**Computed volume per atom, density and density of states near the Fermi level of crystals that contain cerium**

This table gives the volume per atom, density and density of states near the Fermi level of 11 crystals that contain cerium. The values come from PBE calculations run in VASP 6.6.1. No calculation was needed for the mean atomic mass. The formula determines it.

```
crystal,volume per atom (Å³),density (g/cm³),mean atomic mass (u),DOS within 0.2 eV of the Fermi level (states/eV per atom)
Ce4Cu2AgAu (Pmmm),22.2,9.30,124,2.4
Ce4CdCu2Au (Pmmm),22.6,9.16,125,2.2
LaCeTa2Se2 (P4mm),26.0,8.49,133,1.3
LaCeTa2Te2 (P4mm),29.5,8.39,149,1.5
Ce2InNi2 (P4/mbm),20.8,8.20,102,1.6
Ce2BiO2 (I4/mmm),21.3,8.11,104,2.1
CeSn3 (Cu3Au type),26.3,7.84,124,1.4
CeZr (R-3m),25.4,7.55,116,2.5
CeCo2SiGe (I4mm),15.9,7.50,72,1.2
CeFeCoP2 (I-4m2),15.0,7.01,63,1.3
CeNiSi2 (Cmcm),17.0,6.23,64,1.1
```

The volume per atom ranges from 15.0 Å³ for CeFeCoP2 to 29.5 Å³ for LaCeTa2Te2. In most cases, the crystal with the higher mean atomic mass also has the larger volume per atom. Some pairs break this pattern. Against the trend, the volume per atom of Ce4Cu2AgAu is smaller than that of CeZr, at 22.2 Å³ against 25.4 Å³. This holds although the mean atomic mass of Ce4Cu2AgAu is higher, at 124 u against 116 u.

Measured volumes are usually slightly smaller than those from PBE. The calculated densities are thus slightly too low.